We calculated the surface energy, density of states near the Fermi level and maximum atomic spin moment of 13 films with (100) faces that contain nickel with PBE in GPAW 26.7.0. The results are collected in the table below.

| crystal | crystal structure | film | surface energy (J/m²) | DOS within 0.2 eV of the Fermi level (states/eV per atom) | max. spin moment of an atom (μB) |
|---|---|---|---|---|---|
| Ni3Pd2(100) | C2/m | 3.7 Å | 1.815 | 1.703 | 0.928 |
| CoNi3Pt2(100) | C2/m | 19.2 Å | 1.357 | 1.343 | 1.986 |
| Co2NiIr(100) | P2_1/m | 15.4 Å | 2.549 | 1.284 | 1.991 |
| Ni5Ag2(100) | C2/m | 10.2 Å | 1.597 | 1.320 | 0.762 |
| Co3NiCu2(100) | C2/m | 6.2 Å | 1.768 | 1.284 | 1.760 |
| FeNi(100) | P4/nmm | 7.5 Å | 2.388 | 1.103 | 2.818 |
| CoNiPt(100) | Imm2 | 5.3 Å | 2.103 | 1.251 | 2.070 |
| BaCoNiAs2(100) | I-4m2 | 6.1 Å | 0.790 | 0.557 | 0.000 |
| Ni3Cu(100) | I4/mmm | 5.3 Å | 2.083 | 1.528 | 0.748 |
| Al2CoNi(100) | I4/mmm | 8.1 Å | 1.719 | 0.594 | 0.226 |
| Ni3Pd(100) | Pmmn | 6.3 Å | 1.635 | 2.031 | 0.856 |
| Ni4Pt3(100) | C2/m | 5.3 Å | 2.059 | 1.800 | 0.911 |
| Fe4Ni(100) | C2/m | 5.8 Å | 2.723 | 1.222 | 2.808 |

As a rule of thumb for this table, the larger the maximum atomic spin moment, the higher the surface energy. Not every pair of crystals follows it. CoNi3Pt2(100) and Ni3Cu(100) do not follow this tendency. CoNi3Pt2(100) has the larger maximum atomic spin moment (1.986 μB against 0.748 μB), but its surface energy is lower (1.357 J/m² against 2.083 J/m²). Although CoNi3Pt2(100) and Co2NiIr(100) are almost equal in maximum atomic spin moment (1.986 μB, 1.991 μB), they differ clearly in surface energy (1.357 J/m², 2.549 J/m²). The maximum atomic spin moment is largest for FeNi(100), at 2.818 μB, and smallest for BaCoNiAs2(100), at 0.000 μB.